**Calculated transverse speed of sound, elastic constant C12 and Poisson's ratio for crystals that contain tungsten**

The transverse speed of sound, elastic constant C12 and Poisson's ratio tabulated here were calculated for 20 crystals that contain tungsten. The calculations used EAM and were run in LAMMPS.

```
crystal  structure  transverse speed of sound (km/s)  C12 (GPa)  Poisson's ratio
TaW7         P-4m2                              2.63     138.74             0.29
AgW4          I4/m                              2.67     160.04             0.30
Ta8W        I4/mmm                              2.08     166.10             0.34
Fe7W         Im-3m                              3.07     167.36             0.30
Ti2TaW5     I4/mmm                              2.72     170.28             0.29
Ta3WMo3        R3m                              2.61     170.46             0.31
Ta3WMo2     P4/mmm                              2.46     174.84             0.32
Ta4WMo5     P4/mmm                              2.63     177.34             0.32
TaW2Mo      P4/mmm                              2.73     177.69             0.30
Ta4W5        P-3m1                              2.46     178.56             0.31
Ta3W4           R3                              2.47     180.41             0.31
Ta2W4Mo       R-3m                              2.64     181.32             0.30
FeW3         Fm-3m                              2.72     182.62             0.29
TaW2Mo        P4mm                              2.71     184.78             0.30
CoW7         Im-3m                              2.79     185.39             0.28
WMo6           R-3                              3.36     188.66             0.30
TaW3          R-3m                              2.65     193.13             0.30
W4Mo3       I4/mmm                              3.03     194.51             0.29
AgW4        I4/mmm                              2.57     205.34             0.31
NiPt2W      P4/mmm                              1.59     214.05             0.40
```

At 3.36 km/s, the transverse speed of sound of WMo6 exceeds that of every other entry, and at 1.59 km/s, the transverse speed of sound of NiPt2W is below all the rest. As a rule, though not without exceptions, the crystals with a higher Poisson's ratio are those with a lower transverse speed of sound. An exception is Fe7W compared with TaW7: although the Poisson's ratio of Fe7W is higher (0.30 against 0.29), its transverse speed of sound is higher (3.07 km/s against 2.63 km/s).